Values of volume per atom and density for a set of crystals that contain aluminium

We look at 12 crystals that contain aluminium in this table. The columns hold the volume per atom and density. Every value was calculated with the unnamed plane-wave code using r2SCAN+SOC.

| crystal | volume per atom (Å³) | density (g/cm³) |
|---|---|---|
| AlRu (CsCl type) | 13.3 | 8.0 |
| AlPt (P2_13) | 14.5 | 12.7 |
| AlW2 (P4_2/mnm) | 15.2 | 14.4 |
| TiTaVAl5 (P4/mmm) | 15.5 | 5.6 |
| NbAl2W5 (P-4m2) | 15.6 | 14.1 |
| TiTaNbAl5 (P4/mmm) | 16.1 | 5.9 |
| Al7Ag (Fm-3m) | 16.1 | 3.8 |
| Al5Ag (Pmmm) | 16.2 | 4.1 |
| Al3BP4 (P-43m) | 18.1 | 2.5 |
| AlWS4 (Cmmm) | 19.0 | 4.9 |
| BaAl2 (cubic Laves) | 25.7 | 4.1 |
| Al3Ga2InSb6 (P3m1) | 30.2 | 4.9 |

Which crystal has the largest volume per atom? It is Al3Ga2InSb6, at 30.2 Å³. The smallest belongs to AlRu, at 13.3 Å³. A rough rule holds in this set. A larger volume per atom tends to come with a lower density. Treat it as a tendency only. The trend does not hold for every pair. Compare AlWS4 with Al7Ag. The volume per atom of AlWS4 is 19.0 Å³, that of Al7Ag is 16.1 Å³. But the density of AlWS4 is higher, at 4.9 g/cm³ against 3.8 g/cm³. Why is AlWS4 the denser one? Not because its atoms are packed closer. Its volume per atom is in fact larger. Its atoms are simply heavier, with a mean mass of 56.51 u against 37.09 u for Al7Ag.